Below are the mean nearest-neighbour distance, lattice parameter c and density of 8 crystals of space group I-42m that contain oxygen. All values were calculated with PBEsol+U in SIESTA 5.4.2.

```
crystal	mean nearest-neighbour distance (Å)	c (Å)	density (g/cm³)
Zr2HfTiO8	1.993	10.354	6.8
TiAl2PbO6	1.979	7.435	6.6
BaTiAl2O6	2.002	7.441	5.3
KLaTi2O6	2.089	7.887	5.2
SrTiAl2O6	1.965	7.387	4.8
Rb3TaO8	1.867	7.930	4.8
CaTiAl2O6	1.938	7.301	4.1
Rb3VO8	1.828	7.782	3.8
```

The density of Zr2HfTiO8, 6.8 g/cm³, is the highest value in the table, and that of Rb3VO8, 3.8 g/cm³, is the lowest. The density and the mean nearest-neighbour distance tend to rise together: a higher density usually goes with a larger mean nearest-neighbour distance. Zr2HfTiO8 goes against this tendency: its density is higher than that of KLaTi2O6 (6.8 g/cm³ against 5.2 g/cm³), yet its mean nearest-neighbour distance is smaller (1.993 Å against 2.089 Å). The series CaTiAl2O6 4.1 g/cm³, SrTiAl2O6 4.8 g/cm³, BaTiAl2O6 5.3 g/cm³ differs in only one element, taken further down the same group each time, and the density increases throughout.

Calculations of this kind cannot tell whether every crystal in this list can actually be made. Some are known only on paper.